## Crystals of two elements: net spin moment per atom, Fermi velocity and degree of spin polarisation near the Fermi level

Calculations with MS2 in VASP gave the net spin moment per atom, Fermi velocity and degree of spin polarisation near the Fermi level listed here for 6 crystals of two elements.

```
crystal             net moment per atom (μB)  mean Fermi velocity (×10⁵ m/s)  degree of spin polarisation (%)
PrO2 (fluorite)                         0.33                            0.82                           100.00
AgRu (P4/mmm)                           0.58                            3.87                            34.45
MnPt3 (Cu3Au type)                      1.08                            4.40                            23.18
ErAs (rock salt)                        1.45                            0.55                            95.89
FePd (R-3m)                             1.67                            4.17                            66.35
FePd (P4/mmm)                           1.67                            5.22                            53.46
```

The Fermi velocity and the degree of spin polarisation near the Fermi level tend to move in opposite directions: a higher Fermi velocity usually goes with a lower degree of spin polarisation near the Fermi level. Compare PrO2 and ErAs: the Fermi velocity is 0.82 ×10⁵ m/s for PrO2 and 0.55 ×10⁵ m/s for ErAs, while the degree of spin polarisation near the Fermi level is 100.00 % and 95.89 %. So the crystal with the higher Fermi velocity here has the higher degree of spin polarisation near the Fermi level.